### Computed formation energy and mean nearest-neighbour distance for crystals of space group Cm that contain germanium

Computed with SevenNet-0 (SevenNet): formation energy and mean nearest-neighbour distance for 10 crystals of space group Cm that contain germanium. Only the mean atomic mass is not a calculated value. It follows from the formula.

```
crystal     formation energy (eV/atom)  mean nearest-neighbour distance (Å)  mean atomic mass (u)
Al2SiGeO7                      -2.5751                                1.714                    24
Ga2SiGeO7                      -2.0364                                1.724                    32
In2SiGeO7                      -1.9728                                1.772                    40
GeSn3O8                        -1.5918                                1.998                    46
NaLiMgGeO4                     -2.0501                                2.008                    24
Si3Ge2                         -0.0136                                2.391                    46
SiGe                           -0.0137                                2.407                    50
Si7GeSn4                        0.1379                                2.460                    62
Si4Ge6SnPb                      0.0755                                2.483                    73
Ge2SnTe2Se                     -0.2213                                2.799                   100
```

A higher mean atomic mass usually goes with a larger mean nearest-neighbour distance. In2SiGeO7 and NaLiMgGeO4 go against this: In2SiGeO7 has the higher mean atomic mass (40 u vs 24 u), yet its mean nearest-neighbour distance is smaller (1.772 Å vs 2.008 Å). Going down the group (Al2SiGeO7 1.714 Å, Ga2SiGeO7 1.724 Å, In2SiGeO7 1.772 Å), the mean nearest-neighbour distance rises at each step.